The table lists the formation energy, density of states near the Fermi level and Fermi velocity of 9 crystals of space group Amm2. All values were calculated with PBEsol in GPAW 26.7.0.

| crystal | formation energy (eV/atom) | DOS within 0.2 eV of the Fermi level (states/eV per atom) | mean Fermi velocity (×10⁵ m/s) |
|---|---|---|---|
| Ta2CoCu | 0.01 | 0.97 | 1.89 |
| Ca2InAg | −0.36 | 0.79 | 3.91 |
| ScNbPt2 | −0.85 | 0.67 | 3.20 |
| TiTaGe2 | −0.37 | 0.47 | 5.82 |
| ScTiPt2 | −1.00 | 0.77 | 3.19 |
| MnWSi2 | −0.13 | 0.66 | 2.61 |
| SnPbPF | −0.61 | 0.26 | 5.38 |
| ZrTiCu2 | −0.07 | 1.17 | 1.92 |
| AuBiS2 | −0.11 | 0.21 | 8.12 |

Where the Fermi velocity was higher, the density of states near the Fermi level was mostly lower. Not every pair followed it. Ca2InAg had a higher Fermi velocity than MnWSi2 (3.91 ×10⁵ m/s against 2.61 ×10⁵ m/s), but a density of states near the Fermi level of 0.79 states/eV per atom, which was higher than the 0.66 states/eV per atom of MnWSi2. The density of states near the Fermi level ranged from 0.21 states/eV per atom for AuBiS2 to 1.17 states/eV per atom for ZrTiCu2.